**Crystals that contain oxygen: calculated minimum optical phonon frequency and minimum direct gap**

This table collects our PBEsol results for the minimum optical phonon frequency and minimum direct gap of 15 crystals that contain oxygen. We run all calculations in VASP.

```
crystal     structure  min. optical phonon at Γ (cm⁻¹)  minimum direct gap (eV)
W2MoO9          P-3m1                           −315.2                     0.51
BaMgCdTeO6      F-43m                           −269.3                     0.18
VGaO4         P-42_1m                           −190.7                     0.87
ZnPbO2         P4/nmm                           −123.5                     1.10
InPb2SbO6      P4/mmm                           −121.8                     1.39
NaSrCO3F        P-6m2                           −116.3                     3.56
SrTi2PbO6        Imm2                            −45.7                     2.16
K2GePbO4           C2                             36.5                     2.98
AlBiO3       P6_3/mmc                             55.6                     1.49
Li2HClO          Pnma                             66.8                     5.19
In2O3            C2/c                             80.0                     1.27
HfSnO4         P2_1/c                             86.8                     2.55
LiO              Pnma                             88.8                     2.93
Li2ZrO3          C2/c                            106.3                     3.88
Ba2TiSiO6       Fm-3m                            151.2                     2.34
```

The minimum direct gap tends to rise with the minimum optical phonon frequency: where the minimum optical phonon frequency is higher, the minimum direct gap is mostly larger too. The tendency does not hold for In2O3 and NaSrCO3F. Although In2O3 has the higher minimum optical phonon frequency of the two, 80.0 cm⁻¹ against −116.3 cm⁻¹, its minimum direct gap of 1.27 eV is smaller than the 3.56 eV of NaSrCO3F.

Among the crystals that contain lithium, 3 in all, the mean minimum optical phonon frequency is 87.3 cm⁻¹. For the rest it is −64.4 cm⁻¹. The minimum optical phonon frequency ranges from −315.2 cm⁻¹ for W2MoO9 to 151.2 cm⁻¹ for Ba2TiSiO6. We list imaginary phonon frequencies as negative numbers in the table. Where one appears, the structure is not stable in this form.